**Computed Young's modulus and volume per atom for a set of crystals that contain vanadium**

We calculated the Young's modulus and volume per atom of 15 crystals that contain vanadium with PET-OMat-S as implemented in UPET, and the values are collected in the table.

```
crystal               Young's modulus (GPa)  volume per atom (Å³)
HfV7N8 (P2/m)                           337                   9.2
VMoB2 (Amm2)                            488                   9.7
VMnCrAlO6 (R3)                          139                  10.2
HfV3O8 (P2/m)                           278                  10.9
Hf2VN3 (I4/mmm)                         331                  11.0
TiVMnFe (P4mm)                          246                  12.4
VCo2SiGe (Cmcm)                          93                  13.1
VFeSi (half-Heusler)                    184                  13.6
NaVCuN2 (P-4m2)                          87                  13.7
TiVSi2 (Pmmm)                           161                  13.8
HfVSiC (P4/mmm)                         181                  14.4
VPt2Si3 (Pmc2_1)                        206                  14.5
V3Pt2Re3 (P-6m2)                        156                  14.6
V3Mn3SnPb (P3m1)                        135                  14.8
V3Bi3N8 (Pm)                             57                  16.3
```

A tendency was seen for the Young's modulus to be lower in crystals with a larger volume per atom. Compared with VMnCrAlO6, VPt2Si3 had a larger volume per atom (14.5 Å³ against 10.2 Å³) but a higher Young's modulus (206 GPa against 139 GPa), contrary to the trend. The Young's modulus ranged from 57 GPa for V3Bi3N8 to 488 GPa for VMoB2.